**Computed values of elastic constant C13, Young's modulus, volume per atom and transverse speed of sound: crystals of space group R-3 that contain oxygen**

Listed below are 16 crystals of space group R-3 that contain oxygen with their elastic constant C13, Young's modulus, volume per atom and transverse speed of sound, as obtained from PBE calculations in the unnamed code.

| crystal | C13 (GPa) | Young's modulus (GPa) | volume per atom (Å³) | transverse speed of sound (km/s) |
|---|---|---|---|---|
| MnNiO3 | 124.9 | 252 | 9.45 | 4.17 |
| TiNiO3 | 112.6 | 207 | 10.22 | 3.97 |
| GaInO3 | 104.8 | 182 | 11.59 | 3.21 |
| Li2TaSbO6 | 99.5 | 250 | 10.80 | 4.02 |
| MgCoO3 | 98.2 | 213 | 9.63 | 4.27 |
| Li2NbSbO6 | 97.6 | 238 | 10.81 | 4.42 |
| TiMnO3 | 93.6 | 158 | 10.96 | 3.60 |
| Ga2O3 | 73.4 | 202 | 10.55 | 3.64 |
| MgGeO3 | 73.1 | 233 | 10.09 | 4.40 |
| MgSnO3 | 73.0 | 187 | 11.71 | 3.68 |
| Sc3GaO6 | 68.9 | 188 | 11.96 | 4.19 |
| Al3GaO6 | 68.5 | 277 | 9.59 | 5.10 |
| Al2O3 | 67.1 | 306 | 9.21 | 5.82 |
| NaTaO3 | 25.6 | 100 | 13.34 | 2.48 |
| KSbO3 | 21.4 | 81 | 16.12 | 2.70 |
| LiNbO3 | 16.8 | 89 | 11.48 | 2.80 |

The volume per atom is largest for KSbO3 (16.12 Å³) and smallest for Al2O3 (9.21 Å³). Where the Young's modulus is higher, the volume per atom is mostly smaller.

Against the trend, Li2TaSbO6, although its Young's modulus (250 GPa) is higher than that of MgCoO3 (213 GPa), has a volume per atom of 10.80 Å³, which is larger than the 9.63 Å³ of MgCoO3. Mean volume per atom: 12.58 Å³ for the 3 crystals that contain antimony, 10.75 Å³ for the rest.